The table below lists the effective electron mass, density and mean nearest-neighbour distance of 8 crystals that contain tin, all calculated with r2SCAN in GPAW.

| crystal | electron mass (mₑ) | density (g/cm³) | mean nearest-neighbour distance (Å) |
|---|---|---|---|
| SnSiO4 (F-43m) | 0.506 | 2.62 | 1.6635 |
| SnO2 (P6_222) | 0.363 | 3.70 | 1.9179 |
| SnO2 (P6_422) | 0.362 | 3.70 | 1.9179 |
| ZrSnPb2O6 (Amm2) | 0.466 | 8.45 | 2.0932 |
| SrCaSn2O6 (Imm2) | 0.357 | 5.95 | 2.1213 |
| SrCaSn2O6 (P4/mmm) | 0.236 | 5.84 | 2.1772 |
| SnS (Pnma) | 0.272 | 4.92 | 2.6342 |
| Ga2SnTe (I-42d) | 0.025 | 5.37 | 2.6529 |

Next, compare mean nearest-neighbour distance and effective electron mass. In this table, a larger mean nearest-neighbour distance usually goes along with a smaller effective electron mass. Exceptions do occur, such as ZrSnPb2O6 compared with SnO2 (P6_422). With 2.0932 Å against 1.9179 Å, ZrSnPb2O6 has the larger mean nearest-neighbour distance, but its effective electron mass (0.466 mₑ) is larger than that of SnO2 (P6_422) (0.362 mₑ).